**Table of volume per atom, density and band gap for crystals of two elements**

This table contains 8 crystals of two elements with their volume per atom, density and band gap, calculated with rVV10 in VASP. Mean atomic masses are obtained from the formulas and are independent of the calculations.

```
crystal  structure  volume per atom (Å³)  mean atomic mass (u)  density (g/cm³)  band gap (eV)
NbO2            Cm                  12.6                 41.63             5.50            0.0
LaSi2       P4_332                  22.7                 65.03             4.76            0.0
WTe2          Pa-3                  26.0                146.35             9.34            0.0
ZrSe2    CdI2 type                  26.2                 83.06             5.27            0.2
HfCl4         P2/c                  26.7                 64.06             3.99            3.8
Se2C        Pna2_1                  28.8                 56.65             3.27            2.0
CrI3           R-3                  34.4                108.17             5.22            1.1
Bi2Te3         R3m                  36.9                160.15             7.22            0.2
```

In most cases, the higher the density, the smaller the band gap. Bi2Te3 departs from the tendency relative to LaSi2: density 7.22 g/cm³ against 4.76 g/cm³, band gap 0.2 eV against 0.0 eV. Its band gap is thus larger although its density is higher. Among the crystals listed, density is highest for WTe2 and lowest for Se2C, with 9.34 g/cm³ and 3.27 g/cm³ respectively.